Computed density, mean nearest-neighbour distance and formation energy for crystals of space group P4/mmm

Listed below are 13 crystals of space group P4/mmm together with their density, mean nearest-neighbour distance and formation energy, as calculated with SevenNet-0 using SevenNet 0.13.0. Unlike the other columns, the mean atomic mass is obtained from the formula rather than from the calculations.

```
crystal	density (g/cm³)	mean nearest-neighbour distance (Å)	mean atomic mass (u)	formation energy (eV/atom)
NaCa	1.3	3.84	32	0.0925
Zn4Sb2S	5.5	2.71	77	0.0181
Mn2FeSnC	8.3	2.10	59	-0.0550
HfTa2NbMo4	12.2	2.81	127	-0.2561
Cd2TeSe	6.8	2.98	108	-0.3721
RuMoSi4	5.7	2.49	52	-0.4324
MnAl2Co	5.7	2.51	42	-0.4775
Ru2Ge3SnO9	6.0	2.07	46	-0.7318
TaNb2VN4	9.3	2.15	59	-0.8965
ScPb2BiO6	8.5	2.24	76	-1.5821
ScHF2	2.1	2.04	21	-2.6825
La2TiInO6	6.6	2.16	54	-2.7342
Ba2TiNbO6	6.2	2.20	51	-2.9702
```

Crystals with a higher mean atomic mass tend to have a higher density as well. The comparison of Zn4Sb2S with La2TiInO6 departs from the trend: the mean atomic mass is 77 u for Zn4Sb2S and 54 u for La2TiInO6, but the density is 5.5 g/cm³ and 6.6 g/cm³, so Zn4Sb2S has the lower value. The lower density of Zn4Sb2S despite its heavier atoms follows from its volume per atom, 23.3 Å³ compared with 13.5 Å³ for La2TiInO6.